Here are 9 crystals of space group P3m1 that contain phosphorus with their elastic constant C13 and lattice parameter a. The values come from PET-OMat-S calculations run in UPET 0.3.1. Calculations of this kind can't show whether all of these crystals can be made. A few of them exist only on paper so far.

```
crystal	C13 (GPa)	a (Å)
Al8P3N5	88.7	3.37
Ga2B2PN3	73.5	3.08
Ga8P3N5	65.1	3.46
In8P3N5	58.9	3.81
Al3BSbP3	49.7	3.78
AlIn2P2N	46.6	3.89
AlSbPN	41.4	3.93
AlIn2P3	34.5	4.10
In6AsP5	27.2	4.23
```

Crystals with a higher elastic constant C13 mostly have a smaller lattice parameter a, though not in every case. A case that breaks the pattern is Al8P3N5. Its elastic constant C13 is higher than that of Ga2B2PN3 (88.7 GPa vs. 73.5 GPa), and still its lattice parameter a is larger, 3.37 Å against 3.08 Å for Ga2B2PN3. The series Al8P3N5 3.37 Å, Ga8P3N5 3.46 Å, In8P3N5 3.81 Å swaps one element for the next one down its group, and each swap raises the lattice parameter a.